**Calculated mean nearest-neighbour distance and surface energy of films that contain tungsten**

The following table gives calculated values for the mean nearest-neighbour distance and surface energy of 12 films that contain tungsten. The calculations were carried out in MACE with MACE-MPA-0.

| crystal | crystal structure | film | mean nearest-neighbour distance (Å) | surface energy (J/m²) |
|---|---|---|---|---|
| TiW(010) | Cmmm | 11.3 Å | 2.7179 | 2.222 |
| NbWC(11-20) | P3m1 | 6.2 Å | 2.0832 | 2.757 |
| FeCo2WP2(100) | Pmn2_1 | 3.6 Å | 2.2844 | 2.175 |
| Co2W2BAs(100) | Pmn2_1 | 5.1 Å | 2.1797 | 2.518 |
| IrWO4(010) | Cmmm | 13.5 Å | 2.0165 | 0.825 |
| SrWO4(001) | I4_1/a | 5.9 Å | 1.9363 | 0.472 |
| WSi2(101) | I4/mmm | 6.0 Å | 2.5430 | 2.176 |
| WMoSi4(100) | C2/m | 4.1 Å | 2.5387 | 2.114 |
| WMo2C3(11-20) | P-6m2 | 4.3 Å | 2.0903 | 3.370 |
| NbWB2(010) | Amm2 | 9.6 Å | 2.0806 | 3.272 |
| WP2(010) | Cmc2_1 | 22.4 Å | 2.2736 | 1.201 |
| HfW(100) | Cmmm | 10.0 Å | 2.7757 | 2.092 |

For the crystals listed, mean nearest-neighbour distance and surface energy appear to be unrelated. Of the crystals in the table, WMo2C3(11-20) has the highest surface energy, 3.370 J/m², and SrWO4(001) has the lowest, 0.472 J/m².